In the following table you will find 14 crystals that contain magnesium together with their maximum zone-centre phonon frequency without LO shift, mean nearest-neighbour distance and band gap. All of these numbers were calculated with LDA in SIESTA.

| crystal | structure | max. phonon at Γ, no LO shift (cm⁻¹) | mean nearest-neighbour distance (Å) | band gap (eV) |
|---|---|---|---|---|
| KMgBi | P4/nmm | 260.2 | 3.17 | 0.478 |
| Mg2ZnCdO4 | R-3m | 632.9 | 2.13 | 2.014 |
| MgZnO2 | P3m1 | 571.7 | 1.95 | 1.940 |
| MgMnTe2 | P3m1 | 263.3 | 2.70 | 0.263 |
| Mg2Pd | antifluorite | 272.0 | 2.68 | 0.000 |
| MgBe3O4 | Pm | 933.9 | 1.66 | 5.627 |
| MgHgS2 | R-3m | 390.0 | 2.37 | 1.390 |
| MgSnPb | Fmmm | 301.9 | 3.05 | 0.000 |
| MgHf2ZnO6 | R3 | 681.5 | 2.01 | 4.669 |
| MgZnSe2 | R-3m | 281.7 | 2.66 | 0.395 |
| MgSiN2 | R3m | 1060.0 | 1.78 | 1.562 |
| MgCuSb | half-Heusler | 210.9 | 2.66 | 0.000 |
| MgGa4CdO8 | F-43m | 752.8 | 2.00 | 2.400 |
| MgF2 | rutile | 522.2 | 1.96 | 6.883 |

Of all the crystals here, KMgBi has the largest mean nearest-neighbour distance (3.17 Å), while MgBe3O4 has the smallest (1.66 Å). A larger mean nearest-neighbour distance usually goes with a lower maximum zone-centre phonon frequency without LO shift here. MgSnPb and MgCuSb go against this: with 3.05 Å against 2.66 Å, MgSnPb has the larger mean nearest-neighbour distance, while its maximum zone-centre phonon frequency without LO shift (301.9 cm⁻¹) is higher than that of MgCuSb (210.9 cm⁻¹). A further exception is Mg2ZnCdO4. Its mean nearest-neighbour distance is larger than that of MgF2 (2.13 Å against 1.96 Å), yet its maximum zone-centre phonon frequency without LO shift is higher (632.9 cm⁻¹ against 522.2 cm⁻¹).